Computed elastic constant C11, elastic constant C13 and maximum zone-centre phonon frequency without LO shift for crystals of four elements

Using the unnamed code, PBEsol calculations were carried out for 15 crystals of four elements. The table holds their calculated elastic constant C11, elastic constant C13 and maximum zone-centre phonon frequency without LO shift.

| crystal | C11 (GPa) | C13 (GPa) | max. phonon at Γ, no LO shift (cm⁻¹) |
|---|---|---|---|
| In4SbAsP2 (I-42m) | 80 | 45 | 299.15 |
| Mg2Zn5Te6S (R3m) | 75 | 29 | 310.00 |
| Zn3CdSeS3 (P3m1) | 106 | 45 | 335.51 |
| Zr3Al3Ag2Pd (P-62m) | 199 | 108 | 335.62 |
| ZnAl4As4Se (R3m) | 127 | 38 | 381.43 |
| LiAl2AgS4 (I-4) | 79 | 51 | 435.67 |
| ZrHf2NbN4 (P4/mmm) | 501 | 113 | 592.72 |
| ZrTiNb2N4 (P4mm) | 535 | 127 | 614.96 |
| Hf2NbC2N (P3m1) | 522 | 167 | 633.04 |
| Ba2SnPbO6 (P4/mmm) | 253 | 66 | 642.24 |
| Ba3In2O5F2 (I4/mmm) | 156 | 65 | 673.63 |
| Ba2ScSbO6 (P4/mmm) | 286 | 75 | 703.92 |
| AlGaAu2O4 (R-3m) | 283 | 112 | 715.31 |
| ZrTiZn2O6 (R3) | 314 | 133 | 742.93 |
| Lu2ScAlO6 (P-6m2) | 273 | 130 | 805.31 |

A higher elastic constant C11 tended to go with a higher elastic constant C13. ZnAl4As4Se (elastic constant C11 127 GPa, elastic constant C13 38 GPa) and LiAl2AgS4 (elastic constant C11 79 GPa, elastic constant C13 51 GPa) did not fit: the crystal with the higher elastic constant C11 had the lower elastic constant C13. The comparison of ZrHf2NbN4 with Lu2ScAlO6 also went against the tendency: with the higher elastic constant C11 of the two (501 GPa against 273 GPa), ZrHf2NbN4 still had the lower elastic constant C13 (113 GPa against 130 GPa). The mean elastic constant C11 was 519 GPa for the 3 crystals that contain niobium and 186 GPa for all other entries.